For 18 crystals that contain magnesium, we calculated the effective hole mass and band gap with PBEsol+D3(BJ), using SIESTA. The results are collected in the table.

```
crystal            hole mass (mₑ)  band gap (eV)
MgGeO3 (C2/c)               1.944           2.41
MgAl2SiO6 (P-3m1)           1.253           1.51
NaMgHBr2 (Pmmm)             1.064           3.79
Mg2ZnCdO4 (P3m1)            1.017           0.90
Mg5SeS4 (I-4m2)             0.999           3.01
Ca2MgO3 (P-3m1)             0.879           3.93
MgO (rock salt)             0.848           4.68
KMgAs (P4/nmm)              0.616           1.50
MgS (rock salt)             0.482           2.73
CaMgS2 (P4/mmm)             0.426           2.16
Mg2ZnCdSe4 (P3m1)           0.411           1.47
Mg2SeS (R-3m)               0.399           2.00
MgHgS2 (P-4m2)              0.372           1.36
Mg3BeHg3S7 (R3m)            0.361           0.73
Mg2Hg2SeS3 (Fmm2)           0.331           1.16
Mg2Hg2Se3S (Fmm2)           0.252           0.91
Mg3BeHg3Te7 (R3m)           0.190           0.56
CaMg2Bi2 (P-3m1)            0.113           0.62
```

As a tendency, a crystal with a larger band gap also has a larger effective hole mass. Not every pair fits. Take Mg2SeS (band gap 2.00 eV, effective hole mass 0.399 mₑ) and Mg2ZnCdO4 (band gap 0.90 eV, effective hole mass 1.017 mₑ): Mg2SeS has the larger band gap, yet its effective hole mass is smaller. Comparing MgO with MgGeO3 gives another case of this kind. Of the two, MgO has the larger band gap (4.68 eV, compared with 2.41 eV), yet its effective hole mass (0.848 mₑ) is smaller than that of MgGeO3 (1.944 mₑ). Mg2ZnCdO4 (band gap 0.90 eV, effective hole mass 1.017 mₑ) and Mg2Hg2Se3S (band gap 0.91 eV, effective hole mass 0.252 mₑ) show that two crystals with nearly equal band gap can differ clearly in effective hole mass. Averaged over the 5 crystals that contain oxygen, the effective hole mass comes to 1.188 mₑ. The other crystals average 0.463 mₑ.